## Maximum atomic spin moment and gap between filled and empty levels of point defects in crystals that contain nitrogen

Calculated quantities: maximum atomic spin moment and gap between filled and empty levels. Set: 11 point defects in crystals that contain nitrogen. Method: PBE+D3. Program: SIESTA 5.4.2. The crystal structures were relaxed beforehand with PBEsol.

| crystal | crystal structure | defect | max. spin moment of an atom (μB) | gap between filled and empty levels (eV) |
|---|---|---|---|---|
| Ge3N4 | P6_3/m | C-doped, cell of 28 atoms | 0.6 | 0.518 |
| Si5GeN8 | R-3m | N interstitial, cell of 29 atoms | 0.6 | 0.450 |
| GaAl3N4 | P-43m | Al vacancy, cell of 31 atoms | 0.6 | 0.527 |
| AlN | wurtzite | 2.78% C | 0.5 | 0.249 |
| Ge3Sn3N8 | Pm | Ge vacancy (site 2 of 3), cell of 27 atoms | 1.0 | 0.000 |
| SiGe5N8 | F-43m | Ga-doped, cell of 28 atoms | 0.1 | 0.000 |
| ZnGeN2 | R3m | Au-doped, cell of 28 atoms | 0.3 | 0.000 |
| Mg2SiGeN4 | Pc | Bi-doped, cell of 32 atoms | 0.2 | 0.170 |
| GaAlN2 | Cm | Ga vacancy (site 3 of 3), cell of 35 atoms | 0.6 | 0.175 |
| GaIn7N8 | P3m1 | In vacancy (site 5 of 7), cell of 47 atoms | 0.7 | 0.000 |
| Al3In5N8 | Cm | In vacancy (site 3 of 5), cell of 31 atoms | 0.7 | 0.000 |

No clear relation between maximum atomic spin moment and gap between filled and empty levels is seen in this table.